This table lists band gap, electron affinity and ionisation energy for 15 single layers that contain chlorine, all calculated with PBE in Quantum ESPRESSO.

| crystal | band gap (eV) | electron affinity (eV) | ionisation energy (eV) |
|---|---|---|---|
| MnCl2 | 1.840 | 4.5 | 6.363 |
| TlTeCl | 1.134 | 5.4 | 6.566 |
| GaTeCl | 2.302 | 4.4 | 6.654 |
| CdSnCl4 | 3.058 | 3.8 | 6.836 |
| HgSnCl4 | 1.869 | 5.0 | 6.875 |
| CdSiCl6 | 3.743 | 3.9 | 7.597 |
| LiAlCl4 | 4.575 | 3.1 | 7.626 |
| Zn3SiGe2Cl18 | 2.444 | 5.2 | 7.653 |
| BiCl3 | 3.361 | 4.5 | 7.831 |
| LiGaCl4 | 3.317 | 4.5 | 7.847 |
| MgZnCd2Cl8 | 4.096 | 3.8 | 7.923 |
| MgBeCl4 | 5.874 | 2.1 | 7.959 |
| LiInCl4 | 3.426 | 4.6 | 8.046 |
| CaCdCl4 | 4.012 | 4.0 | 8.059 |
| InCl3 | 3.762 | 4.4 | 8.207 |

Electron affinity and band gap mostly pull in opposite directions in this table. One exception is LiInCl4 against GaTeCl: LiInCl4 has the larger electron affinity (4.6 eV versus 4.4 eV), but its band gap is larger, 3.426 eV versus 2.302 eV. InCl3 and CdSnCl4 don't follow it either: InCl3 has the larger electron affinity, 4.4 eV to 3.8 eV for CdSnCl4, but a band gap of 3.762 eV, which is larger than the 3.058 eV of CdSnCl4. Of all the crystals listed, TlTeCl comes out with the largest electron affinity, 5.4 eV, while MgBeCl4 has the smallest, 2.1 eV.